**Computed formation energy, density of states near the Fermi level, volume per atom and Fermi velocity of crystals that contain copper**

The values below were calculated, not measured. They cover formation energy, density of states near the Fermi level, volume per atom and Fermi velocity for 7 crystals that contain copper and were obtained with rSCAN in VASP.

| crystal | structure | formation energy (eV/atom) | DOS within 0.2 eV of the Fermi level (states/eV per atom) | volume per atom (Å³) | mean Fermi velocity (×10⁵ m/s) |
|---|---|---|---|---|---|
| Al2Cu | antifluorite | -0.210 | 0.27 | 15.664 | 11.9 |
| Cu3Au | Cu3Au type | -0.049 | 0.25 | 13.058 | 9.2 |
| Ni2CuSn | Heusler | -0.123 | 0.51 | 12.930 | 6.6 |
| MgScCu2 | Heusler | -0.205 | 0.62 | 15.947 | 5.4 |
| NiCu3 | Cmmm | 0.019 | 0.50 | 11.155 | 4.9 |
| Cu3Rh | Cmmm | 0.028 | 0.68 | 12.192 | 4.0 |
| AlCuIrRu | P4mm | -0.209 | 0.80 | 13.102 | 2.9 |

The formation energy ranged from -0.210 eV/atom for Al2Cu to 0.028 eV/atom for Cu3Rh. A tendency showed between volume per atom and formation energy: as one rose, the other mostly fell. The comparison of Cu3Au with Ni2CuSn ran the other way. With 13.058 Å³ against 12.930 Å³, Cu3Au had the larger volume per atom, yet its formation energy of -0.049 eV/atom was higher than the -0.123 eV/atom of Ni2CuSn. The volume per atom was almost equal for Cu3Au and AlCuIrRu, at 13.058 Å³ and 13.102 Å³, while the formation energy differed clearly, at -0.049 eV/atom and -0.209 eV/atom.